The table lists 18 crystals that contain caesium with their minimum direct gap and mean nearest-neighbour distance. All values were calculated with PBE in CP2K 2026.2.

| crystal | structure | minimum direct gap (eV) | mean nearest-neighbour distance (Å) |
|---|---|---|---|
| CsK3Cl4 | Pm-3m | 4.6 | 3.32 |
| Cs2Sn2I3Br3 | Pmmm | 0.5 | 3.28 |
| CsPbF3 | cubic perovskite | 2.9 | 2.67 |
| CsSrBr3 | P1 | 4.3 | 3.24 |
| CsCu2Br3 | Cmcm | 1.5 | 2.69 |
| Cs2LiPb3I9 | P-3m1 | 1.4 | 3.42 |
| Cs3Sb | Fm-3m | 0.9 | 4.07 |
| Cs2InAgCl6 | Fm-3m | 1.0 | 2.84 |
| CsGeBr3 | cubic perovskite | 0.8 | 3.04 |
| Cs2Ni3Se4 | Fmmm | 0.7 | 2.65 |
| CsSrBr3 | Pnma | 4.4 | 3.20 |
| Cs2Y2S3O | Pm | 2.0 | 2.74 |
| Cs2AgSbBr6 | Fm-3m | 1.9 | 3.09 |
| CsCu2I3 | Cmcm | 1.8 | 2.89 |
| Cs6Br4O | R-3c | 1.6 | 3.24 |
| CsTlBr3 | Fm-3m | 1.0 | 3.13 |
| CsRbCl8 | Pc | 2.4 | 2.50 |
| Cs2TeCl6 | Fm-3m | 2.8 | 2.87 |

At the top of the range lies CsK3Cl4, with a minimum direct gap of 4.6 eV. At the bottom lies Cs2Sn2I3Br3, with 0.5 eV. Here the minimum direct gap does not follow the mean nearest-neighbour distance in any clear way.